Calculated elastic constant C11, mean nearest-neighbour distance, maximum zone-centre phonon frequency without LO shift and elastic constant C33 of crystals that contain titanium

For 11 crystals that contain titanium, MACE calculations at the MACE-MPA-0 level give the elastic constant C11, mean nearest-neighbour distance, maximum zone-centre phonon frequency without LO shift and elastic constant C33 shown below.

```
crystal	C11 (GPa)	mean nearest-neighbour distance (Å)	max. phonon at Γ, no LO shift (cm⁻¹)	C33 (GPa)
TiTaSiC (R3m)	291	2.28	547.2	190.90
Ti2SnPbO6 (P4mm)	192	1.98	800.9	74.79
Ti4CuPd (P4/mmm)	130	2.61	241.0	94.87
Ti5Cu3 (P4/mmm)	177	2.70	277.7	169.84
BaTi3O6 (P4/mmm)	257	2.11	728.4	283.36
Hf2TiNbO8 (P-42m)	314	1.97	675.5	438.81
TiCrAlC (P-3m1)	310	2.19	629.2	403.36
TiMn3O6 (R3)	263	1.97	592.9	242.61
HfTi2Nb2N5 (R3m)	445	2.18	543.9	381.43
TiNiGe (P-62m)	227	2.47	290.4	263.68
Ti2MnPbO6 (P4/mmm)	264	2.11	749.1	285.69
```

The elastic constant C33 is highest for Hf2TiNbO8, at 438.81 GPa, and lowest for Ti2SnPbO6, at 74.79 GPa. A higher elastic constant C33 tends to go with a higher elastic constant C11. Against this tendency, the elastic constant C33 of BaTi3O6 exceeds that of TiTaSiC (283.36 GPa against 190.90 GPa), while its elastic constant C11 is lower: 257 GPa against 291 GPa.